For 18 crystals of space group C2/m that contain carbon, the Poisson's ratio, longitudinal speed of sound and minimum optical phonon frequency below were calculated with PET-OMat-S in UPET 0.3.1.

| crystal | Poisson's ratio | longitudinal speed of sound (km/s) | min. optical phonon at Γ (cm⁻¹) |
|---|---|---|---|
| Ta5CrC6 | 0.2767 | 6.318 | −84 |
| AlAuC2N4 | 0.2767 | 5.385 | 117 |
| Ta5WC6 | 0.2716 | 6.242 | −72 |
| HfTa4NbC4 | 0.2679 | 5.607 | 90 |
| Ta3VC4 | 0.2540 | 6.544 | 50 |
| TaNbV2C4 | 0.2398 | 7.753 | 119 |
| TiTaV2C4 | 0.2379 | 8.035 | 146 |
| Zr2HfCN2 | 0.2368 | 6.909 | 101 |
| HfTa2NbC4 | 0.2366 | 6.563 | 106 |
| ZrTi2CrC4 | 0.2357 | 8.627 | 109 |
| Zr3CN2 | 0.2356 | 7.894 | 151 |
| ZrHf2CrC4 | 0.2313 | 6.528 | 94 |
| Zr5C2N3 | 0.2307 | 7.926 | 174 |
| Ti5MoC6 | 0.2245 | 9.537 | 177 |
| Ge3C | 0.2236 | 5.626 | 100 |
| Zr2Hf3C5 | 0.2145 | 6.635 | 125 |
| ZrHf2MoC4 | 0.2143 | 6.892 | 113 |
| ZrHf2WC4 | 0.2120 | 6.484 | 94 |

At 177 cm⁻¹, the minimum optical phonon frequency of Ti5MoC6 is the highest. At −84 cm⁻¹, that of Ta5CrC6 is the lowest. Where the minimum optical phonon frequency is higher, the longitudinal speed of sound tends to be higher as well. Compare AlAuC2N4 and Ta3VC4: AlAuC2N4 has the higher minimum optical phonon frequency (117 cm⁻¹, 50 cm⁻¹), but the lower longitudinal speed of sound (5.385 km/s, 6.544 km/s). Those that contain tantalum, 7 in all, average 51 cm⁻¹ in minimum optical phonon frequency. The remaining crystals average 123 cm⁻¹. Where a frequency in the table is negative, it is imaginary, so the structure cannot be stable in this form. Some of these crystals exist only on paper, and calculations like these do not show which can be made.